For 6 crystals of space group P2/m that contain lead, we calculated the lattice parameter a and Young's modulus with PET-OMAD-S, using UPET, and collect the results in the following table.

| crystal | a (Å) | Young's modulus (GPa) |
|---|---|---|
| MgSnPb4Se6 | 7.31 | 63.33 |
| MgSnPb4Se4S2 | 7.21 | 66.63 |
| Sn2Pb2P2BrCl | 7.18 | 45.44 |
| GePb3 | 6.66 | 22.09 |
| SnPbPCl | 7.17 | 50.65 |
| Si5Pb | 5.66 | 91.28 |

The largest lattice parameter a in the table belongs to MgSnPb4Se6, with 7.31 Å, and the smallest lattice parameter a to Si5Pb, with 5.66 Å. No clear trend links the Young's modulus to the lattice parameter a in this table.